# Maximum atomic spin moment and density of states near the Fermi level of crystals of three elements

For 7 crystals of three elements, maximum atomic spin moment and density of states near the Fermi level were calculated with PBE using SIESTA 5.4.2. The results are listed below. Crystal structures were relaxed beforehand with PBEsol.

\begin{tabular}{lrr}
\hline
crystal & max. spin moment of an atom (μB) & DOS within 0.2 eV of the Fermi level (states/eV per atom) \\
\hline
Sr2RhO4 (I4/mmm) & 0.5 & 0.49 \\
Mn2Ni3Pt3 (P4mm) & 3.6 & 0.93 \\
CoCu2Ag2 (R3m) & 1.7 & 0.58 \\
Hf2Cr3N5 (I4/mmm) & 2.7 & 0.42 \\
Fe3CoNi (Fmm2) & 2.6 & 0.75 \\
Zr2FePt3 (R-3m) & 2.6 & 0.94 \\
AlCo2Pt (Pmmm) & 1.2 & 1.17 \\
\hline
\end{tabular}

Density of states near the Fermi level does not follow maximum atomic spin moment in any clear way across this table. Mn2Ni3Pt3 has the largest maximum atomic spin moment, 3.6 μB, and Sr2RhO4 the smallest, 0.5 μB.